For 11 films that contain oxygen, the band gap and mean nearest-neighbour distance were calculated with LDA. The calculations were run in SIESTA, and the results are collected in the table below.

| crystal | crystal structure | film | band gap (eV) | mean nearest-neighbour distance (Å) |
|---|---|---|---|---|
| Y3P3Se2O10(100) | – | 10 Å, Se at the surface | 1.7 | 1.740 |
| ZnO(10-10) | wurtzite | 5.6 Å | 1.5 | 1.868 |
| CuO(101) | P4_2/mmc | 12.6 Å | 0.0 | 1.868 |
| CaMnO3(100) | Pnma | 5.3 Å | 0.5 | 1.870 |
| HfO2(100) | P4_2/nmc | 7.0 Å | 3.6 | 1.989 |
| NbO(110) | Pm-3m | 9.9 Å | 0.0 | 2.006 |
| Ca2CuO3(001) | Immm | 12.0 Å | 0.0 | 2.034 |
| HfWO4(100) | P4/nmm | 5.3 Å | 0.0 | 2.048 |
| MgO(110) | rock salt | 4.5 Å | 1.3 | 2.049 |
| Sr2CrO4(001) | I4/mmm | 6.3 Å | 0.0 | 2.088 |
| Bi2SeO2(101) | I4/mmm | 7.4 Å | 1.6 | 2.342 |

The mean nearest-neighbour distance ranges from 1.740 Å for Y3P3Se2O10(100) to 2.342 Å for Bi2SeO2(101). Knowing the band gap of a crystal in this table says little about its mean nearest-neighbour distance.